SevenNet-0 calculations in SevenNet give the volume per atom and formation energy of the 9 crystals of three elements listed here.

| crystal | structure | volume per atom (Å³) | formation energy (eV/atom) |
|---|---|---|---|
| Ba3PbF8 | Pm-3m | 19.908 | -3.497 |
| MnGaPt2 | Heusler | 15.095 | -0.506 |
| CsSrH3 | cubic perovskite | 23.682 | -0.420 |
| Ba2GeTe3 | P-3m1 | 37.606 | -1.203 |
| Sc6InN7 | C2/m | 11.634 | -1.656 |
| TaVN2 | P-6 | 10.632 | -0.860 |
| GaCu3N | Pm-3m | 12.136 | 0.219 |
| ScRuGe2 | Heusler | 15.807 | -0.530 |
| LiMg14Ti | Amm2 | 22.201 | 0.050 |

The volume per atom ranges from 10.632 Å³ for TaVN2 to 37.606 Å³ for Ba2GeTe3. No clear link between formation energy and volume per atom appears in these data. Averaged over the 3 crystals that contain nitrogen, the volume per atom is 11.467 Å³, against 22.383 Å³ for the others.